Computed lattice parameter a and band gap of crystals of space group P3m1 that contain selenium

For 6 crystals of space group P3m1 that contain selenium, the lattice parameter a and band gap were calculated at the revPBE level in SIESTA. The results are tabulated below.

```
crystal      a (Å)  band gap (eV)
ZnBeSe2     3.9103            2.2
Pb2SeS      4.2829            0.5
Na2Li2SeS3  4.4060            0.9
MgCd3Se4    4.4276            1.0
Hg3TeSeS    4.4959            0.0
Cd2TeSe     4.6066            0.3
```

Cd2TeSe came out with the largest lattice parameter a, 4.6066 Å. At the other end, ZnBeSe2 gave 3.9103 Å. As a rule, where the band gap was larger, the lattice parameter a was smaller. The trend did not hold for MgCd3Se4 compared with Pb2SeS. Although MgCd3Se4 had the larger band gap (1.0 eV versus 0.5 eV), its lattice parameter a (4.4276 Å) was larger than that of Pb2SeS (4.2829 Å).